### Calculated ionisation energy, mean nearest-neighbour distance, surface energy and minimum direct gap of films with (001) faces that contain nitrogen

Below are 10 films with (001) faces that contain nitrogen with their ionisation energy, mean nearest-neighbour distance, surface energy and minimum direct gap, as calculated in Quantum ESPRESSO 7.5 with PBE.

| crystal | crystal structure | film | ionisation energy (eV) | mean nearest-neighbour distance (Å) | surface energy (J/m²) | minimum direct gap (eV) |
|---|---|---|---|---|---|---|
| Sc2InN3(001) | Immm | 19.4 Å | 3.75 | 2.20 | 2.5 | 0.55 |
| TaNO(001) | P2_1/c | 10.3 Å | 6.93 | 1.97 | 1.6 | 1.93 |
| Nb3N5(001) | Cmcm | 15.5 Å | 4.75 | 1.97 | 1.4 | 1.00 |
| MgTiN2(001) | Pnma | 7.1 Å | 4.37 | 1.95 | 1.3 | 1.69 |
| LuN(001) | rock salt | 11.8 Å | 3.31 | 2.30 | 1.2 | 0.25 |
| ScN(001) | rock salt | 4.5 Å | 3.36 | 2.13 | 1.2 | 0.52 |
| Sc4InN5(001) | I4/m | 6.8 Å | 3.94 | 2.21 | 1.1 | 1.23 |
| YN(001) | rock salt | 12.3 Å | 3.21 | 2.38 | 1.0 | 0.23 |
| Sc2AlN3(001) | I4/mmm | 6.5 Å | 3.03 | 2.06 | 0.9 | 0.80 |
| Sc5PN4(001) | I4/m | 4.8 Å | 4.24 | 2.16 | 0.6 | 0.55 |

In terms of minimum direct gap, YN(001) sits at the low end with 0.23 eV and TaNO(001) at the high end with 1.93 eV. There is a rough trend that the mean nearest-neighbour distance is smaller where the minimum direct gap is larger. The trend breaks for Sc4InN5(001) and ScN(001). Sc4InN5(001) has a minimum direct gap of 1.23 eV and ScN(001) one of 0.52 eV, yet the mean nearest-neighbour distance is 2.21 Å for Sc4InN5(001) and 2.13 Å for ScN(001), so larger for Sc4InN5(001).